Films with (001) faces and their computed electron affinity, mean nearest-neighbour distance, ionisation energy and minimum direct gap

The table below covers 7 films with (001) faces. For each one it gives the electron affinity, mean nearest-neighbour distance, ionisation energy and minimum direct gap as I computed them with HSE06 in VASP.

```
crystal	crystal structure	film	electron affinity (eV)	mean nearest-neighbour distance (Å)	ionisation energy (eV)	minimum direct gap (eV)
Ta2O5(001)	C2/c	8.0 Å	4.974	1.837	9.491	4.6
SiN2(001)	Pa-3	4.4 Å	2.079	1.576	6.544	4.5
Ta2ZnO6(001)	P4_2/mnm	18.3 Å	4.130	1.925	8.184	4.1
TlCl(001)	rock salt	12.7 Å	2.169	2.996	6.088	3.9
LiInSi2O6(001)	C2/c	10.1 Å	3.714	1.679	7.173	3.5
AgPbAsS3(001)	P2_1/c	7.2 Å	3.362	2.400	5.579	2.2
RhSbS(001)	P2_13	12.0 Å	4.445	2.403	5.260	0.9
```

Of all the entries, Ta2O5(001) comes out with the highest ionisation energy (9.491 eV), while the lowest ionisation energy belongs to RhSbS(001) (5.260 eV). Crystals with a larger minimum direct gap mostly have a higher ionisation energy as well, though not in every case. One case that doesn't fit is SiN2(001) compared with Ta2ZnO6(001). The minimum direct gap of SiN2(001) is 4.5 eV and that of Ta2ZnO6(001) is 4.1 eV, but the ionisation energy of SiN2(001) (6.544 eV) is lower than the 8.184 eV of Ta2ZnO6(001).